Values: band gap, mean nearest-neighbour distance and electron affinity of 15 single layers, obtained from PBE calculations run in Quantum ESPRESSO.

```
crystal        band gap (eV)  mean nearest-neighbour distance (Å)  electron affinity (eV)
HfTeS                  0.167                                2.684                     5.2
CrMoSn2Te6             0.243                                2.803                     4.7
Zr2Hf2TeSe3S4          0.352                                2.615                     5.2
CrI2                   0.445                                2.744                     4.3
MnSb2Te2Se2            0.456                                2.843                     4.5
CrBrO                  0.490                                2.157                     4.8
CrSiTe3                0.563                                2.544                     4.4
SbAsTe2Se              0.687                                2.908                     4.3
GaInSeS                1.290                                2.528                     4.7
Sc2Se2S                1.313                                2.635                     5.0
SnS                    1.478                                2.588                     3.1
SnPS3                  1.579                                2.225                     4.2
LiAlI4                 1.677                                2.794                     4.3
SbN                    1.790                                2.107                     3.1
SrGeO2                 2.311                                2.021                     1.0
```

Where the band gap is larger, the electron affinity tends to be smaller. Sc2Se2S goes against this: its band gap is larger than that of CrI2 (1.313 eV against 0.445 eV), yet its electron affinity is larger (5.0 eV against 4.3 eV).